We use UPET to calculate, with PET-MAD-S 1.6, the isotopically pure lattice thermal conductivity at 300 K and mean nearest-neighbour distance of 16 crystals of three elements. The table collects the results. We obtain the mean atomic mass from the formula alone, not from the calculations.

```
crystal   structure  lattice thermal conductivity at 300 K, single isotopes (W/(m K))  mean nearest-neighbour distance (Å)  mean atomic mass (u)
ZnSiN2         R-3m                                                                11                                1.984                    30
MgHg4Te5      I-4m2                                                                 1                                2.831                   146
Zr3Ge3N8       R-3m                                                                 7                                2.050                    43
ZnCdO2       Pmn2_1                                                                 9                                2.017                    52
MgZn3S4       P-43m                                                                21                                2.354                    44
PtSnS4         Imma                                                                13                                2.431                    74
Ca3AsCl3      Pm-3m                                                                 4                                2.874                    43
GaAlN2          R3m                                                               163                                1.904                    31
MgSO4          Cmcm                                                                 6                                1.564                    20
ScCuS2         P3m1                                                                 4                                2.345                    43
ScGaN2        P-4m2                                                                68                                2.006                    36
ScBO3          R-3c                                                                16                                1.527                    21
KMgBi        P4/nmm                                                                 3                                3.220                    91
SiGe5N8        R-3m                                                                49                                1.900                    36
RbCaAs       P4/nmm                                                                 2                                3.146                    67
ZnCd2Te3       P3m1                                                                 5                                2.740                   112
```

The isotopically pure lattice thermal conductivity at 300 K is highest for GaAlN2 and lowest for MgHg4Te5: 163 W/(m K) against 1 W/(m K). Where the isotopically pure lattice thermal conductivity at 300 K is higher, the mean nearest-neighbour distance tends to be smaller. Compare MgZn3S4 and MgSO4. The isotopically pure lattice thermal conductivity at 300 K of MgZn3S4 is higher, 21 W/(m K) against 6 W/(m K), but its mean nearest-neighbour distance is larger: 2.354 Å against 1.564 Å. We find a further counterexample in PtSnS4 and Zr3Ge3N8. The isotopically pure lattice thermal conductivity at 300 K of PtSnS4 is higher (13 W/(m K) compared with 7 W/(m K)), but the mean nearest-neighbour distance of PtSnS4 is larger than that of Zr3Ge3N8, at 2.431 Å against 2.050 Å. The 5 crystals that contain nitrogen have a mean isotopically pure lattice thermal conductivity at 300 K of 60 W/(m K), while the others average 8 W/(m K).